## Mean nearest-neighbour distance, band gap and ionisation energy of sheets that contain sulfur

This table holds mean nearest-neighbour distance, band gap and ionisation energy for 11 sheets that contain sulfur. The values come from r2SCAN+D3(BJ) calculations in the unnamed plane-wave code.

| crystal | form | mean nearest-neighbour distance (Å) | band gap (eV) | ionisation energy (eV) |
|---|---|---|---|---|
| SbS2 | 4 layers | 2.314 | 1.202 | 4.9 |
| InSbS | 4 layers | 2.624 | 1.440 | 5.3 |
| MoS2 | 3 layers | 2.401 | 1.167 | 5.5 |
| WSeS | single layer | 2.443 | 1.827 | 5.6 |
| Cu2WS4 | 3 layers | 2.250 | 1.631 | 5.9 |
| GaS | 4 layers | 2.326 | 2.093 | 5.9 |
| Ga4SeS5 | single layer | 2.252 | 2.474 | 6.1 |
| Hf2SeS3 | single layer | 2.561 | 1.284 | 6.4 |
| ZrHf2TiS8 | single layer | 2.498 | 0.962 | 6.6 |
| V2Pd3S8 | 2 layers | 2.175 | 1.509 | 6.9 |
| ZrSnS4 | 2 layers | 2.555 | 0.577 | 6.9 |

Across these entries, band gap and ionisation energy vary without a clear connection.